For 18 crystals of space group Imm2, density and mean nearest-neighbour distance were calculated with PBEsol in SIESTA 5.4.2 and are tabulated below.

| crystal | density (g/cm³) | mean nearest-neighbour distance (Å) |
|---|---|---|
| WMoN2 | 12.7 | 2.161 |
| W4Si3Ge5 | 11.3 | 2.641 |
| TaNbAs2 | 10.2 | 2.608 |
| Hf2SiGeO8 | 7.6 | 1.873 |
| GeBi2Te2Se2 | 6.9 | 2.792 |
| Zn2SnTeSe2 | 6.5 | 2.752 |
| AlW2Mo2S8 | 6.2 | 2.319 |
| SiGeSn2O8 | 6.0 | 1.876 |
| BaSrCuO3 | 6.0 | 2.157 |
| GeSb2Te2Se2 | 5.9 | 2.736 |
| NaLaZr2O6 | 5.5 | 2.144 |
| Si3Ge3N8 | 5.3 | 1.868 |
| ZrHfGa2P4F2 | 5.0 | 2.341 |
| SiGe9 | 4.9 | 2.454 |
| SrZn2Si2 | 4.9 | 2.633 |
| Ba2Si3Ge | 4.7 | 2.694 |
| AlIn2P3 | 4.0 | 2.434 |
| Si9Sn5 | 4.0 | 2.495 |

No clear trend links the density to the mean nearest-neighbour distance for these crystals. Some of these crystals exist only on paper, and calculations of this kind do not show whether all can be made.